The following 14 films with (11-20) faces were calculated with HSE06 in VASP, and the table gives their mean nearest-neighbour distance, surface energy, minimum direct gap and ionisation energy.

```
crystal           crystal structure    film  mean nearest-neighbour distance (Å)  surface energy (J/m²)  minimum direct gap (eV)  ionisation energy (eV)
ScBN2(11-20)                   P3m1   9.1 Å                                 1.60                   −2.2                     1.77                    2.98
AlBPN(11-20)                   P3m1   9.5 Å                                 1.71                    1.4                     2.45                    5.47
GaSiO3(11-20)                 P-31m   7.0 Å                                 1.74                    1.2                     4.68                    8.13
SrGeTeO6(11-20)                P312   5.1 Å                                 1.87                    1.0                     3.90                    7.10
Sc2SeC(11-20)                   R3m   5.6 Å                                 2.21                    0.8                     1.61                    4.10
ZnHgS2(11-20)                   R3m   4.0 Å                                 2.32                    0.2                     2.89                    6.50
ZnAlAsSe(11-20)                 R3m   6.0 Å                                 2.41                    0.6                     1.78                    6.00
MgS(11-20)                 wurtzite  18.1 Å                                 2.42                    0.6                     4.53                    7.19
AlInAs2(11-20)                 P3m1  12.4 Å                                 2.49                    0.5                     1.85                    5.50
SrZn2P2(11-20)                P-3m1   6.1 Å                                 2.52                    0.7                     1.54                    4.30
Ga4CdSb4S(11-20)                R3m   4.3 Å                                 2.52                    0.4                     2.12                    5.34
KZnP(11-20)                P6_3/mmc   8.1 Å                                 2.57                    0.5                     2.07                    4.17
ZnAlSbTe(11-20)                 R3m   8.7 Å                                 2.63                    0.4                     2.35                    5.48
MgSnPbSe3(11-20)               P3m1   6.2 Å                                 2.64                    0.4                     1.05                    4.86
```

In this table the minimum direct gap is largest for GaSiO3(11-20) and smallest for MgSnPbSe3(11-20), with values of 4.68 eV and 1.05 eV. A higher ionisation energy mostly goes with a larger minimum direct gap in this set. A counterexample is ZnAlAsSe(11-20) against AlBPN(11-20): its ionisation energy is higher (6.00 eV against 5.47 eV), but its minimum direct gap of 1.78 eV is smaller than the 2.45 eV of AlBPN(11-20).